Crystals that contain oxygen and their calculated minimum optical phonon frequency, bulk modulus and shear modulus

For 7 crystals that contain oxygen, the table reports minimum optical phonon frequency, bulk modulus and shear modulus as obtained from calculations with PET-OMat-S. These calculations were carried out in UPET.

```
crystal     structure  min. optical phonon at Γ (cm⁻¹)  bulk modulus (GPa)  shear modulus (GPa)
Zr2HfNbO8       P-4m2                             14.5                 166                 50.5
MgCd4O5         I-4m2                             51.4                  95                 22.6
La3Al2FeO9     P4/mmm                             71.7                 156                114.4
TiMnO4           Cmmm                             74.9                 200                 78.9
MgW2P2O10          P1                             80.8                  81                 44.5
ZnCoO2           P3m1                             89.3                 132                 35.2
CrCo2CuO4        C2/m                             94.6                 156                 47.0
```

In most cases, a higher bulk modulus goes with a higher shear modulus. A counterexample is found in Zr2HfNbO8 and La3Al2FeO9. With 166 GPa against 156 GPa, Zr2HfNbO8 has the higher bulk modulus. With 50.5 GPa against 114.4 GPa, its shear modulus is still lower than that of La3Al2FeO9. Of the crystals listed, La3Al2FeO9 has the highest shear modulus, at 114.4 GPa. The lowest shear modulus belongs to MgCd4O5, at 22.6 GPa.